The table lists distance to the site's neighbours and density of states near the Fermi level for 14 aluminium-doped crystals. All values were calculated with r2SCAN in the unnamed plane-wave code.

```
crystal	crystal structure	defect	mean distance to neighbours (Å)	DOS within 0.4 eV of the Fermi level (states/eV per atom)
GeSn2C	Cm	Al-doped, cell of 36 atoms	2.01	0.08
NbB	Cmcm	Al-doped, cell of 28 atoms	2.10	0.24
NiGe	Pnma	Al-doped, cell of 32 atoms	2.44	0.30
Ge7Sn	Amm2	Al-doped, cell of 32 atoms	2.45	0.11
Mg2Pd3Si	R-3m	Al-doped, cell of 24 atoms	2.50	0.27
Cd4TeS3	R-3m	Al-doped, cell of 32 atoms	2.53	0.09
Fe	fcc	Al-doped, cell of 27 atoms	2.57	0.81
NiPdSiGe	Pm	Al-doped, cell of 32 atoms	2.58	0.27
Pt2Bi3Sb	R-3	Al-doped, cell of 24 atoms	2.70	0.38
Zr2Fe	I4/mcm	Al-doped, cell of 24 atoms	2.83	0.97
Ti	hcp	Al-doped, cell of 36 atoms	2.88	1.10
Ir5Sn7	I4mm	Al-doped, cell of 36 atoms	2.93	0.36
TaW2C	R-3m	Al-doped, cell of 28 atoms	2.94	0.45
ThCoSn	P-62m	Al-doped, cell of 27 atoms	3.02	0.45
```

- As a rule, a higher density of states near the Fermi level comes with a larger distance to the site's neighbours. The rule is not strict.
- The tendency does not hold for Al-doped Fe and Al-doped Ir5Sn7. The density of states near the Fermi level is 0.81 states/eV per atom for Al-doped Fe and 0.36 states/eV per atom for Al-doped Ir5Sn7. The distance to the site's neighbours is 2.57 Å for Al-doped Fe and 2.93 Å for Al-doped Ir5Sn7, so smaller for Al-doped Fe.
- Al-doped NiGe and Al-doped Cd4TeS3 are another exception. The density of states near the Fermi level of Al-doped NiGe is higher, 0.30 states/eV per atom against 0.09 states/eV per atom. Yet its distance to the site's neighbours is smaller: 2.44 Å against 2.53 Å.
- Group the crystals. 4 of them contain germanium, with a mean distance to the site's neighbours of 2.37 Å. The others give a mean of 2.70 Å.
- The largest distance to the site's neighbours in the table belongs to Al-doped ThCoSn. The smallest belongs to Al-doped GeSn2C.